The table lists the work function and mean nearest-neighbour distance of 10 films with (10-10) faces that contain selenium, calculated with PBEsol in the unnamed code.

<table>
<tr><th>crystal</th><th>crystal structure</th><th>film</th><th>work function (eV)</th><th>mean nearest-neighbour distance (Å)</th></tr>
<tr><td>Ba2TiMnSe6(10-10)</td><td>–</td><td>12 Å, Se at the surface</td><td>4.079</td><td>2.6134</td></tr>
<tr><td>Ge2TeSe(10-10)</td><td>–</td><td>7 Å, Se at the surface</td><td>4.654</td><td>2.7369</td></tr>
<tr><td>Ba2TiMnSe5S(10-10)</td><td>–</td><td>12 Å, S at the surface</td><td>4.041</td><td>2.5681</td></tr>
<tr><td>PtTeSe(10-10)</td><td>P-3m1</td><td>6.8 Å</td><td>4.982</td><td>2.5557</td></tr>
<tr><td>BaMo3Se3(10-10)</td><td>P6_3/m</td><td>7.7 Å</td><td>2.617</td><td>2.6863</td></tr>
<tr><td>MgZnSe2(10-10)</td><td>R-3m</td><td>4.4 Å</td><td>4.402</td><td>2.4557</td></tr>
<tr><td>Zr4SeS3(10-10)</td><td>–</td><td>12 Å, Se at the surface</td><td>3.899</td><td>2.5743</td></tr>
<tr><td>Pd3PtTe2Se2(10-10)</td><td>–</td><td>7 Å, Se at the surface</td><td>5.226</td><td>2.6600</td></tr>
<tr><td>Ba2TiMnTeSe5(10-10)</td><td>–</td><td>12 Å, Te at the surface</td><td>4.135</td><td>2.6379</td></tr>
<tr><td>Pt2TeSe(10-10)</td><td>–</td><td>7 Å, Se at the surface</td><td>5.212</td><td>2.6959</td></tr>
</table>

No clear link between mean nearest-neighbour distance and work function appears in these values. With mean nearest-neighbour distance 2.6863 Å for BaMo3Se3(10-10) and 2.6959 Å for Pt2TeSe(10-10), the two are close, yet their work functions differ clearly: 2.617 eV against 5.212 eV.